Computed density of states near the Fermi level and defect formation energy of selected point defects in crystals that contain cobalt

For 11 point defects in crystals that contain cobalt, the table reports the density of states near the Fermi level and defect formation energy, computed at the PBEsol level in CP2K 2026.2.

```
crystal      crystal structure                                                defect  DOS within 0.4 eV of the Fermi level (states/eV per atom)  defect formation energy (eV)
NbAlCo2                Heusler                   Al-on-Nb antisite, cell of 32 atoms                                                       0.44                        −0.244
Zr2TaCo2Si3             Cmc2_1                          Ta vacancy, cell of 47 atoms                                                       0.67                         3.466
Co3NiSi8                  Cmmm                     Si interstitial, cell of 25 atoms                                                       0.24                         3.295
TiCoNiSi6                 P3m1                   Co-on-Ni antisite, cell of 36 atoms                                                       0.29                        −0.200
CoIrSiGe                  P2_1                   Ir-on-Co antisite, cell of 32 atoms                                                       0.40                         0.309
CoNi2Si6                  Immm                   Si-on-Ni antisite, cell of 36 atoms                                                       0.25                         3.597
CoNi3Si8                 Pm-3m                          Ni vacancy, cell of 23 atoms                                                       0.23                         2.665
Ti3Co3SiGe2                P-6  Ge vacancy (next to 6 Co and 3 Ti), cell of 26 atoms                                                       0.81                         2.583
CoNiB2                    Amm2                      C interstitial, cell of 25 atoms                                                       0.43                         4.407
Co3NiSi3Ge                  R3                          Ge vacancy, cell of 31 atoms                                                       0.39                         0.834
Co2NiSi6                 P-3m1                          Co vacancy, cell of 35 atoms                                                       0.23                         2.516
```

No systematic connection between the density of states near the Fermi level and the defect formation energy is apparent in these data.

Defect energies are given for neutral defects, with atoms exchanged with the pure elements.